For 9 crystals of space group R-3m that contain nitrogen, the table gives the formation energy, density of states near the Fermi level and lattice parameter a as calculated with PBEsol in VASP. Mean atomic masses are taken from the formulas, not from the calculations.

```
crystal    formation energy (eV/atom)  DOS within 0.2 eV of the Fermi level (states/eV per atom)  a (Å)  mean atomic mass (u)
TiPbN2                         -0.525                                                       0.15  3.154                 70.77
AlWN2                          -0.820                                                       0.25  2.827                 59.71
AlMoN2                         -0.930                                                       0.29  2.834                 37.74
Hf4TiN5                        -1.963                                                       0.32  3.145                 83.19
ZrHf2TaN4                      -1.764                                                       0.35  3.166                 85.65
Zr2Nb2C3N                      -0.935                                                       0.35  3.213                 52.29
Zr2Hf2VN5                      -1.796                                                       0.40  3.156                 66.04
TaVCN                          -0.857                                                       0.40  3.029                 64.48
LiMoN2                         -0.630                                                       0.51  2.927                 32.73
```

LiMoN2 has the highest density of states near the Fermi level in the table (0.51 states/eV per atom), and TiPbN2 has the lowest density of states near the Fermi level (0.15 states/eV per atom). The data show no clear connection between the density of states near the Fermi level and the mean atomic mass.